The following values of the maximum zone-centre phonon frequency without LO shift and density refer to 7 crystals that contain palladium and were obtained from PET-OMat-S calculations performed with UPET 0.3.1. While the other quantities are calculated, the mean atomic mass is fixed by the chemical formula.

| crystal | structure | max. phonon at Γ, no LO shift (cm⁻¹) | density (g/cm³) | mean atomic mass (u) |
|---|---|---|---|---|
| In2Au3Pd2Ge3 | P2/m | 196 | 10.57 | 125.1 |
| Fe3PdIr3 | R3 | 228 | 14.82 | 121.5 |
| PdAs2 | Pa-3 | 252 | 7.59 | 85.4 |
| Ni2Pd3PtSi3 | Amm2 | 383 | 9.83 | 79.6 |
| Mn3Pd3AsP2 | P-62m | 322 | 7.71 | 69.0 |
| Mn5Co4Pd | P4/mmm | 302 | 8.31 | 61.7 |
| NaLiMg2Pd2H6 | P-3m1 | 1874 | 3.41 | 24.8 |

A tendency can be seen for the mean atomic mass to be lower in those crystals whose maximum zone-centre phonon frequency without LO shift is higher. The tendency does not hold for Ni2Pd3PtSi3 and Mn5Co4Pd. With a maximum zone-centre phonon frequency without LO shift of 383 cm⁻¹, Ni2Pd3PtSi3 exceeds Mn5Co4Pd (302 cm⁻¹) in this respect, but its mean atomic mass of 79.6 u is higher than that of Mn5Co4Pd, which is 61.7 u.